Crystals of space group F-43m: longitudinal speed of sound, minimum optical phonon frequency and formation energy

For 15 crystals of space group F-43m I calculated the longitudinal speed of sound, minimum optical phonon frequency and formation energy with PET-OMAD-S, using UPET, and collected the results in the table below.

```
crystal	longitudinal speed of sound (km/s)	min. optical phonon at Γ (cm⁻¹)	formation energy (eV/atom)
Si7PbC8	9.033	122	0.06
TaRuW2	4.913	133	-0.05
NbWMo2	5.399	181	-0.06
Si7SnC8	10.094	149	-0.07
TiTaAlW	4.426	128	-0.09
Na2AgSn	3.312	82	-0.14
Si7GeC8	10.984	200	-0.19
HfTlIrRu	4.357	136	-0.26
MgIn4CdTe8	3.135	26	-0.31
Li2CuGe	4.913	159	-0.34
Li2ZnGe	4.583	165	-0.35
LiMgRhSn	4.741	147	-0.56
LiMgPdSn	4.386	129	-0.62
Si5CN8	11.677	262	-0.73
TiSi5N8	10.834	275	-1.14
```

Of all the entries, MgIn4CdTe8 has the lowest longitudinal speed of sound (3.135 km/s), while Si5CN8 has the highest (11.677 km/s). As a rough rule, crystals with a higher minimum optical phonon frequency here also tend to have a higher longitudinal speed of sound, though not in every case.

Compare Li2ZnGe with Si7PbC8. Although Li2ZnGe has the higher minimum optical phonon frequency, 165 cm⁻¹ against 122 cm⁻¹, its longitudinal speed of sound of 4.583 km/s is lower than that of Si7PbC8, 9.033 km/s. Although Si7SnC8 and LiMgRhSn nearly match in minimum optical phonon frequency (149 cm⁻¹, 147 cm⁻¹), their longitudinal speed of sound values of 10.094 km/s and 4.741 km/s are clearly apart. Averaged over the 5 crystals that contain silicon, the longitudinal speed of sound comes to 10.524 km/s, compared with 4.417 km/s for the remaining ones. A clean example is Si7GeC8 10.984 km/s, Si7SnC8 10.094 km/s, Si7PbC8 9.033 km/s: one element runs down its group and the longitudinal speed of sound decreases steadily.